For 8 crystals of two elements, the table gives the density and volume per atom that MEAM calculations in LAMMPS yield. The calculations do not produce the mean atomic mass. It follows from the formula.

```
crystal     structure  density (g/cm³)  volume per atom (Å³)  mean atomic mass (u)
Ti2Ni    antifluorite              5.3                16.178                  51.5
Ti2Pd3           Cmcm              9.0                15.297                  83.0
Al7Co            Pmmm              3.4                15.249                  31.0
CuPt3            Pmmm             18.7                14.407                 162.2
Si2C             C2/m              2.8                13.304                  22.7
TiNi3        P6_3/mmc              7.7                12.022                  56.0
CoNi          WC type              8.9                11.015                  58.8
CoNi             Pmmn              8.9                11.011                  58.8
```

The density ranges from 2.8 g/cm³ for Si2C to 18.7 g/cm³ for CuPt3.